Poisson's ratio and Young's modulus calculated for crystals of space group C2/m

For 7 crystals of space group C2/m, the Poisson's ratio and Young's modulus were calculated with SevenNet-l3i5+D3(BJ) using SevenNet and are given below.

```
crystal      Poisson's ratio  Young's modulus (GPa)
Hg3Sb2S2Cl8             0.34                   25.1
SbAsTe2S                0.30                   41.0
YInN2                   0.28                  215.5
ZrSn3S8                 0.27                   55.0
LiBiCl4                 0.26                   19.9
CaMgH4O4                0.25                   79.7
Sb2TeSe4                0.23                   20.5
```

Within this set, knowing the Poisson's ratio of a crystal says little about its Young's modulus. A mean Young's modulus of 28.9 GPa is found for the 3 crystals that contain antimony, against 92.5 GPa for the remaining ones.